**Calculated band gaps for crystals that contain oxygen**

The numbers in this table are calculated, not measured: band gaps for 10 crystals that contain oxygen, from LDA runs in GPAW. The structures used here were relaxed with PBE first. Mean atomic mass is worked out from the formula, not computed in the runs.

```json
[
  {"crystal": "KHf2BiO6", "structure": "Amm2", "mean atomic mass (u)": 70.1, "band gap (eV)": 3.3},
  {"crystal": "GeSnBi2O7", "structure": "Imma", "mean atomic mass (u)": 65.6, "band gap (eV)": 2.5},
  {"crystal": "Ta2O5", "structure": "I4/mmm", "mean atomic mass (u)": 63.1, "band gap (eV)": 1.5},
  {"crystal": "ZrHfO4", "structure": "Pban", "mean atomic mass (u)": 55.6, "band gap (eV)": 4.1},
  {"crystal": "MgCd3O4", "structure": "Pm-3m", "mean atomic mass (u)": 53.2, "band gap (eV)": 0.0},
  {"crystal": "HfGeSn2O8", "structure": "P2/m", "mean atomic mass (u)": 51.4, "band gap (eV)": 1.1},
  {"crystal": "SrMoO4", "structure": "I4_1/a", "mean atomic mass (u)": 41.3, "band gap (eV)": 3.6},
  {"crystal": "Li3InMo2As2O14", "structure": "P-1", "mean atomic mass (u)": 31.9, "band gap (eV)": 2.8},
  {"crystal": "Ti2O3", "structure": "R-3c", "mean atomic mass (u)": 28.7, "band gap (eV)": 0.0},
  {"crystal": "ZnSO4", "structure": "F-43m", "mean atomic mass (u)": 26.9, "band gap (eV)": 4.1}
]
```

There is no obvious pattern linking band gap to mean atomic mass among these crystals.